# Table of effective hole mass and formation energy for crystals that contain boron

This table gives calculated values of the effective hole mass and formation energy for 17 crystals that contain boron, obtained with r2SCAN in VASP.

| crystal | structure | hole mass (mₑ) | formation energy (eV/atom) |
|---|---|---|---|
| B5As4P | R3m | 0.231 | -0.17 |
| Al2InB3SbAs5 | Cm | 0.202 | -0.01 |
| AlInB2N4 | Cm | 0.974 | -0.72 |
| Al5BAs6 | P3m1 | 0.239 | -0.41 |
| ScGa2BN4 | P3m1 | 0.805 | -0.76 |
| BSb | zinc blende | 0.193 | 0.32 |
| GaBP2 | R3m | 0.260 | -0.23 |
| B2CS | I-42d | 0.326 | -0.26 |
| AlIn4BN6 | P3m1 | 0.319 | -0.21 |
| B3AsP2 | P3m1 | 0.252 | -0.35 |
| Al2B4PN5 | C222 | 0.675 | -0.87 |
| B8SbAsP6 | Amm2 | 0.266 | -0.29 |
| NaLiB2C2 | P-6m2 | 0.554 | -0.33 |
| BAs | zinc blende | 0.219 | -0.11 |
| NaLiB2C2 | P-3m1 | 0.555 | -0.33 |
| ZrBN2Cl | I-4m2 | 1.141 | -1.39 |
| BP | wurtzite | 0.343 | -0.48 |

ZrBN2Cl has the largest effective hole mass in the table (1.141 mₑ). The smallest effective hole mass is found for BSb (0.193 mₑ). Sorted by formation energy, the crystals fall roughly into the reverse order by effective hole mass. A higher formation energy usually comes with a smaller effective hole mass. The tendency does not hold for B2CS and Al5BAs6. The formation energy of B2CS, -0.26 eV/atom, is higher than that of Al5BAs6, -0.41 eV/atom, but its effective hole mass, 0.326 mₑ, is larger than the 0.239 mₑ of Al5BAs6.